## Calculated Drude plasma energy, net spin moment per atom and maximum zone-centre phonon frequency without LO shift of crystals with the Heusler structure

Calculations with PBE in VASP 6.6.1 give the Drude plasma energy, net spin moment per atom and maximum zone-centre phonon frequency without LO shift of the 10 crystals with the Heusler structure collected in the table.

| crystal | Drude plasma energy (eV) | net moment per atom (μB) | max. phonon at Γ, no LO shift (cm⁻¹) |
|---|---|---|---|
| TiAl2Ag | 3.73 | 0.18 | 279 |
| TiGa2Ag | 4.49 | 0.23 | 190 |
| Mn2FeSi | 3.28 | 0.54 | 355 |
| FeRu2Si | 4.36 | 0.97 | 290 |
| MnNi2Sn | 5.67 | 1.02 | 209 |
| MnGaCo2 | 2.18 | 1.03 | 257 |
| MnCo2Ge | 4.51 | 1.25 | 264 |
| FeCo2Si | 6.14 | 1.35 | 313 |
| FeCo2Ge | 5.74 | 1.40 | 239 |
| FeCo2Pt | 5.87 | 1.68 | 193 |

There is a tendency for net spin moment per atom and Drude plasma energy to go together: a larger net spin moment per atom generally comes with a higher Drude plasma energy. Compare MnGaCo2 with TiGa2Ag. The net spin moment per atom of MnGaCo2 is 1.03 μB, that of TiGa2Ag 0.23 μB, and yet the Drude plasma energy of MnGaCo2 (2.18 eV) is lower than that of TiGa2Ag (4.49 eV).

Although MnNi2Sn and MnGaCo2 are almost alike in net spin moment per atom (1.02 μB against 1.03 μB), they are clearly apart in Drude plasma energy, with 5.67 eV and 2.18 eV. No crystal in the table exceeds FeCo2Pt in net spin moment per atom, which reaches 1.68 μB there, and none falls below TiAl2Ag, at 0.18 μB.